### Formation energy and volume per atom of crystals that contain gold

The formation energy and volume per atom given below were computed for 18 crystals that contain gold at the PBEsol level, with VASP used for all runs.

```
crystal     structure  formation energy (eV/atom)  volume per atom (Å³)
In3Ag2Au         Fmm2                      -0.034                 20.63
Mn2GaAu        P4/mmm                      -0.014                 14.51
YAuTe2           P3m1                      -0.728                 31.34
AuSn             Pnma                      -0.197                 21.35
InAuS2           P3m1                      -0.231                 24.26
Au12Sn3Sb        Pmm2                      -0.052                 18.56
LiGaCuAu        F-43m                      -0.299                 13.78
Ni3Au3Sn2        Pmm2                      -0.040                 15.58
Au6HgSn          R-3m                       0.006                 18.22
Au2Br3           R-3c                      -0.062                 25.18
AgAu4Sn         P-6m2                      -0.038                 18.08
LiAl2AuPd4       R-3m                      -0.684                 14.13
InAuPd2Sn2      P-3m1                      -0.297                 19.36
InAuAsCl          R3m                      -0.139                 27.91
Ni2AuSb       Heusler                      -0.071                 14.47
LiMg2Au         P-3m1                      -0.378                 17.97
AuSn3          I4/mmm                       0.007                 23.64
YAuSe2           P3m1                      -0.986                 26.00
```

- Of all entries, AuSn3 has the highest formation energy, at 0.007 eV/atom, while YAuSe2 has the lowest formation energy, at -0.986 eV/atom.
- The values of formation energy show no clear dependence on volume per atom here.
- The mean formation energy is -0.454 eV/atom for the 3 crystals that contain lithium and -0.192 eV/atom for all others in the table.